For 9 crystals that contain zinc, the formation energy, mean nearest-neighbour distance, shear modulus and elastic constant C12 were calculated at the optPBE-vdW level using VASP. The results are collected in the following table.

```json
[
  {"crystal": "Zn3Be2Se4S", "structure": "I-4m2", "formation energy (eV/atom)": -0.80, "mean nearest-neighbour distance (Å)": 2.35, "shear modulus (GPa)": 34, "C12 (GPa)": 27},
  {"crystal": "NaZn2AlTe4", "structure": "I-42m", "formation energy (eV/atom)": -0.56, "mean nearest-neighbour distance (Å)": 2.71, "shear modulus (GPa)": 12, "C12 (GPa)": 27},
  {"crystal": "ZnAlSbSe", "structure": "R3m", "formation energy (eV/atom)": -0.46, "mean nearest-neighbour distance (Å)": 2.55, "shear modulus (GPa)": 26, "C12 (GPa)": 29},
  {"crystal": "ZnBeTe2", "structure": "P3m1", "formation energy (eV/atom)": -0.40, "mean nearest-neighbour distance (Å)": 2.53, "shear modulus (GPa)": 28, "C12 (GPa)": 32},
  {"crystal": "Zn2AlAgTe4", "structure": "I-42m", "formation energy (eV/atom)": -0.42, "mean nearest-neighbour distance (Å)": 2.69, "shear modulus (GPa)": 18, "C12 (GPa)": 33},
  {"crystal": "Zn2AlAuTe4", "structure": "I-42m", "formation energy (eV/atom)": -0.38, "mean nearest-neighbour distance (Å)": 2.69, "shear modulus (GPa)": 19, "C12 (GPa)": 36},
  {"crystal": "ZnAlPSe", "structure": "R3m", "formation energy (eV/atom)": -0.71, "mean nearest-neighbour distance (Å)": 2.40, "shear modulus (GPa)": 37, "C12 (GPa)": 43},
  {"crystal": "ZnAlSeN", "structure": "R3m", "formation energy (eV/atom)": -0.65, "mean nearest-neighbour distance (Å)": 2.12, "shear modulus (GPa)": 48, "C12 (GPa)": 57},
  {"crystal": "Zn2GaPN4", "structure": "I-4", "formation energy (eV/atom)": -0.50, "mean nearest-neighbour distance (Å)": 1.81, "shear modulus (GPa)": 101, "C12 (GPa)": 120}
]
```

In general, the higher the elastic constant C12, the higher the shear modulus, although the trend is not strict. The trend does not hold for every pair. Zn2AlAgTe4 has the higher elastic constant C12 (33 GPa against 27 GPa), yet its shear modulus is lower than that of Zn3Be2Se4S (18 GPa against 34 GPa). Another counterexample follows from the values for Zn2AlAuTe4 and ZnBeTe2. The elastic constant C12 is 36 GPa for Zn2AlAuTe4 and 32 GPa for ZnBeTe2, and the shear modulus is 19 GPa for Zn2AlAuTe4 and 28 GPa for ZnBeTe2, so Zn2AlAuTe4 has the higher elastic constant C12 but its shear modulus is lower.